The table we put together listed the formation energy and mean nearest-neighbour distance of 11 crystals that contain gallium, all calculated with LDA in CP2K.

| crystal | formation energy (eV/atom) | mean nearest-neighbour distance (Å) |
|---|---|---|
| Ga3In3Sb2As4 (Cm) | -0.182 | 2.52 |
| Ga2InSb2P (I-4m2) | -0.133 | 2.55 |
| AlGaO3 (R32) | -2.747 | 1.88 |
| GaInTe2 (P-6m2) | -0.311 | 2.66 |
| AlGa7Sb4As4 (P3m1) | -0.201 | 2.49 |
| GaGeSb3Te7 (P3m1) | -0.119 | 2.93 |
| Ga3In2P5 (R3m) | -0.310 | 2.38 |
| Al5GaP4N2 (Cm) | -0.713 | 2.08 |
| YGaN2 (I4_1/amd) | -1.164 | 2.03 |
| GaInSe2 (P3m1) | -0.505 | 2.54 |
| AlGa2In3As6 (Cm) | -0.274 | 2.49 |

GaGeSb3Te7 stood out with the highest formation energy of the set, -0.119 eV/atom, and AlGaO3 with the lowest formation energy, -2.747 eV/atom. We saw mean nearest-neighbour distance follow formation energy in the main, so that a higher formation energy usually went with a larger mean nearest-neighbour distance.

Take Ga3In3Sb2As4 and GaInTe2. Ga3In3Sb2As4 had a higher formation energy (-0.182 eV/atom vs. -0.311 eV/atom) but a smaller mean nearest-neighbour distance (2.52 Å vs. 2.66 Å), which went against the trend. Likewise, when we put AlGa7Sb4As4 next to GaInSe2, AlGa7Sb4As4 had the higher formation energy at -0.201 eV/atom compared with -0.505 eV/atom, but for mean nearest-neighbour distance it was the other way round from what the trend suggested, with 2.49 Å for AlGa7Sb4As4 being smaller than 2.54 Å for GaInSe2. Averaged over the 6 crystals that contain indium, the formation energy came to -0.286 eV/atom, and over the rest to -0.989 eV/atom.